### Surface energy, ionisation energy, mean nearest-neighbour distance and electron affinity of selected films that contain selenium

For 9 films that contain selenium I calculated surface energy, ionisation energy, mean nearest-neighbour distance and electron affinity with r2SCAN. The runs were done in VASP 6.6.1, and the results are in the table.

```
crystal            crystal structure    film  surface energy (J/m²)  ionisation energy (eV)  mean nearest-neighbour distance (Å)  electron affinity (eV)
Sn3TeSe2(100)                   Immm   8.7 Å                   0.15                     4.5                                 2.81                    3.86
MgSe(11-20)                 wurtzite  10.5 Å                   0.51                     6.5                                 2.52                    3.03
GaIn2Te2Se(11-20)               P3m1   8.4 Å                   0.19                     4.7                                 2.76                    4.62
NaInSe2(11-20)                  R-3m   6.0 Å                   0.50                     4.9                                 2.69                    3.51
Cd2SeS(100)                   Pmn2_1   8.6 Å                   0.39                     6.1                                 2.53                    4.19
ZrSeS(110)                      Imma   5.3 Å                   0.49                     6.0                                 2.47                    4.59
CdSe(10-10)                 wurtzite   3.8 Å                   0.29                     5.8                                 2.58                    3.71
MgHgTeSe(11-20)                  R3m   8.9 Å                   0.26                     5.7                                 2.63                    3.90
SrSe(110)                  rock salt   6.6 Å                   0.87                     3.9                                 3.09                    2.35
```

There is an inverse tendency between electron affinity and surface energy. Where the electron affinity is larger, the surface energy is mostly lower. Compare ZrSeS(110) with Sn3TeSe2(100): electron affinity 4.59 eV against 3.86 eV, so ZrSeS(110) has the larger electron affinity. Its surface energy, 0.49 J/m², is still higher than the 0.15 J/m² of Sn3TeSe2(100). The 3 crystals that contain tellurium have a mean surface energy of 0.20 J/m², the rest a mean of 0.51 J/m².